Films with (101) faces: surface energy, work function and mean nearest-neighbour distance

This table gives calculated values of surface energy, work function and mean nearest-neighbour distance for 10 films with (101) faces. The calculations were done with PBEsol in the unnamed plane-wave code.

```json
[
  {"crystal": "W2B(101)", "crystal structure": "I4/mcm", "film": "5.4 Å", "surface energy (J/m²)": 3.69, "work function (eV)": 4.4, "mean nearest-neighbour distance (Å)": 2.286},
  {"crystal": "TiTa4Mo5(101)", "crystal structure": "P4/mmm", "film": "9.4 Å", "surface energy (J/m²)": 3.31, "work function (eV)": 4.0, "mean nearest-neighbour distance (Å)": 2.624},
  {"crystal": "Ta2Si(101)", "crystal structure": "I4/mcm", "film": "9.7 Å", "surface energy (J/m²)": 2.88, "work function (eV)": 4.1, "mean nearest-neighbour distance (Å)": 2.565},
  {"crystal": "CoMo(101)", "crystal structure": "P4/mmm", "film": "4.3 Å", "surface energy (J/m²)": 2.85, "work function (eV)": 4.9, "mean nearest-neighbour distance (Å)": 2.434},
  {"crystal": "Hf3Si2(101)", "crystal structure": "P4/mbm", "film": "9.6 Å", "surface energy (J/m²)": 2.56, "work function (eV)": 3.8, "mean nearest-neighbour distance (Å)": 2.594},
  {"crystal": "Zr2Rh(101)", "crystal structure": "I4/mcm", "film": "4.2 Å", "surface energy (J/m²)": 1.88, "work function (eV)": 3.7, "mean nearest-neighbour distance (Å)": 2.542},
  {"crystal": "Zr2Ga(101)", "crystal structure": "I4/mcm", "film": "4.2 Å", "surface energy (J/m²)": 1.87, "work function (eV)": 3.9, "mean nearest-neighbour distance (Å)": 2.792},
  {"crystal": "Sc2Sb(101)", "crystal structure": "P4/nmm", "film": "14.7 Å", "surface energy (J/m²)": 1.59, "work function (eV)": 2.8, "mean nearest-neighbour distance (Å)": 2.885},
  {"crystal": "Th2Cu(101)", "crystal structure": "I4/mcm", "film": "11.1 Å", "surface energy (J/m²)": 1.43, "work function (eV)": 3.3, "mean nearest-neighbour distance (Å)": 2.876},
  {"crystal": "RbIn2Au4(101)", "crystal structure": "I4/mcm", "film": "9.1 Å", "surface energy (J/m²)": 0.66, "work function (eV)": 3.4, "mean nearest-neighbour distance (Å)": 2.813}
]
```

In most cases, a crystal whose mean nearest-neighbour distance is larger has a smaller work function. Compared with Zr2Rh(101), TiTa4Mo5(101) has the larger mean nearest-neighbour distance (2.624 Å against 2.542 Å), yet its work function of 4.0 eV is larger than the 3.7 eV of Zr2Rh(101). The largest work function in this table is that of CoMo(101), 4.9 eV, while the smallest is that of Sc2Sb(101), 2.8 eV.